Computed band gap, ionisation energy and electron affinity for a set of films with (001) faces

The table below lists the band gap, ionisation energy and electron affinity of 11 films with (001) faces, all calculated with PBEsol in GPAW 26.7.0. All structures entering these calculations had previously been relaxed with PBE.

| crystal | crystal structure | film | band gap (eV) | ionisation energy (eV) | electron affinity (eV) |
|---|---|---|---|---|---|
| Si2Ge3O10(001) | – | 7 Å, Si at the surface | 0.357 | 7.431 | 7.07 |
| GeO2(001) | P4_12_12 | 5.5 Å | 2.134 | 8.172 | 6.04 |
| TiO2(001) | I4_1/amd | 9.7 Å | 1.453 | 6.296 | 4.84 |
| CsI3(001) | Pnma | 5.2 Å | 1.935 | 6.018 | 4.08 |
| ZrTiO4(001) | – | 8 Å, O at the surface | 2.450 | 6.263 | 3.81 |
| MgS(001) | rock salt | 10.4 Å | 2.863 | 5.626 | 2.76 |
| Hf2Ge3O10(001) | – | 7 Å, Hf at the surface | 1.331 | 3.890 | 2.56 |
| TlCl(001) | rock salt | 6.5 Å | 3.281 | 5.691 | 2.41 |
| KI(001) | – | 11 Å, K at the surface | 3.872 | 5.739 | 1.87 |
| BaF2(001) | Pnma | 16.0 Å | 5.937 | 6.808 | 0.87 |
| Na3HF2(001) | C2/m | 19.0 Å | 3.869 | 4.576 | 0.71 |

At 5.937 eV, the band gap of BaF2(001) is largest among these crystals, and at 0.357 eV, that of Si2Ge3O10(001) is smallest. Sorting the crystals by electron affinity reveals a general tendency for the band gap to be smaller where the electron affinity is larger.

Comparing GeO2(001) with Hf2Ge3O10(001) shows a departure from the tendency: GeO2(001) has the larger electron affinity (6.04 eV versus 2.56 eV) but the larger band gap (2.134 eV versus 1.331 eV). Separating the table into the 5 crystals that contain oxygen and the rest gives mean values of the band gap of 1.545 eV and 3.626 eV respectively.